## Crystals of space group I-4m2 that contain silicon: band gap, density of states near the Fermi level, Poisson's ratio and elastic constant C33

For each of 10 crystals of space group I-4m2 that contain silicon, the table gives the band gap, density of states near the Fermi level, Poisson's ratio and elastic constant C33 as calculated with PBEsol in the unnamed plane-wave code. Measured band gaps are usually larger than those calculated with PBEsol.

| crystal | band gap (eV) | DOS within 0.2 eV of the Fermi level (states/eV per atom) | Poisson's ratio | C33 (GPa) |
|---|---|---|---|---|
| CaCoNiSi2 | 0.00 | 0.73 | 0.271 | 190.19 |
| ZrPtRuSi2 | 0.00 | 0.37 | 0.293 | 367.16 |
| HfPtRuSi2 | 0.00 | 0.36 | 0.306 | 381.11 |
| PdSiGe | 0.00 | 0.52 | 0.455 | 136.70 |
| HfNiRuSi2 | 0.00 | 0.45 | 0.295 | 354.62 |
| TiPtRuSi2 | 0.00 | 0.52 | 0.343 | 351.17 |
| HfPdRuSi2 | 0.00 | 0.40 | 0.308 | 353.20 |
| ThGaSi | 0.00 | 0.69 | 0.297 | 157.31 |
| SiC | 0.00 | 0.22 | 0.393 | 374.05 |
| ZrTi2WSi4 | 0.00 | 0.55 | 0.382 | 338.08 |

At 381.11 GPa, the elastic constant C33 of HfPtRuSi2 is the highest in the table. The elastic constant C33 of PdSiGe, at 136.70 GPa, is the lowest. The elastic constants C33 and densities of states near the Fermi level broadly run in opposite directions: crystals with a higher elastic constant C33 mostly show a lower density of states near the Fermi level. One departure from the tendency involves CaCoNiSi2 and PdSiGe. Although CaCoNiSi2 has the higher elastic constant C33 of the two, at 190.19 GPa against 136.70 GPa, its density of states near the Fermi level of 0.73 states/eV per atom is higher than the 0.52 states/eV per atom of PdSiGe. Averaged over the 5 crystals that contain ruthenium, the elastic constant C33 is 361.45 GPa. For the others the mean is 239.27 GPa. Going down the group, the elastic constant C33 increases steadily: TiPtRuSi2 351.17 GPa, ZrPtRuSi2 367.16 GPa, HfPtRuSi2 381.11 GPa.